Films that contain tantalum: band gap, electron affinity and ionisation energy

I ran PBE0@PBE calculations in GPAW 26.7.0 on 9 films that contain tantalum, and the table below collects their band gap, electron affinity and ionisation energy. Before these calculations, all structures were relaxed with PBE.

<table>
<tr><th>crystal</th><th>crystal structure</th><th>film</th><th>band gap (eV)</th><th>electron affinity (eV)</th><th>ionisation energy (eV)</th></tr>
<tr><td>TaGaC2(11-20)</td><td>R3m</td><td>5.2 Å</td><td>1.431</td><td>3.2</td><td>4.6</td></tr>
<tr><td>Ta3N5(001)</td><td>Cmcm</td><td>20.7 Å</td><td>3.052</td><td>2.8</td><td>5.8</td></tr>
<tr><td>Ta2O5(010)</td><td>Cmmm</td><td>6.6 Å</td><td>4.407</td><td>2.8</td><td>7.2</td></tr>
<tr><td>TaNO(001)</td><td>P2_1/c</td><td>5.2 Å</td><td>3.752</td><td>3.7</td><td>7.5</td></tr>
<tr><td>LiTaO3(11-20)</td><td>R3c</td><td>5.2 Å</td><td>6.310</td><td>1.6</td><td>7.9</td></tr>
<tr><td>Na2TaNbO6(11-20)</td><td>R-3</td><td>11.1 Å</td><td>5.371</td><td>2.6</td><td>8.0</td></tr>
<tr><td>TaNbO5(010)</td><td>Cm</td><td>3.9 Å</td><td>5.372</td><td>3.0</td><td>8.3</td></tr>
<tr><td>TaAlO4(110)</td><td>C2/m</td><td>10.9 Å</td><td>6.391</td><td>2.2</td><td>8.6</td></tr>
<tr><td>YTaO4(010)</td><td>P2/c</td><td>11.1 Å</td><td>6.771</td><td>2.4</td><td>9.2</td></tr>
</table>

On the whole, the ionisation energy follows the band gap: a larger band gap mostly comes with a higher ionisation energy. Compare Ta2O5(010) with TaNO(001): Ta2O5(010) has the larger band gap (4.407 eV versus 3.752 eV), but an ionisation energy (7.2 eV) that is lower than that of TaNO(001) (7.5 eV). I find the largest band gap for YTaO4(010) (6.771 eV) and the smallest for TaGaC2(11-20) (1.431 eV).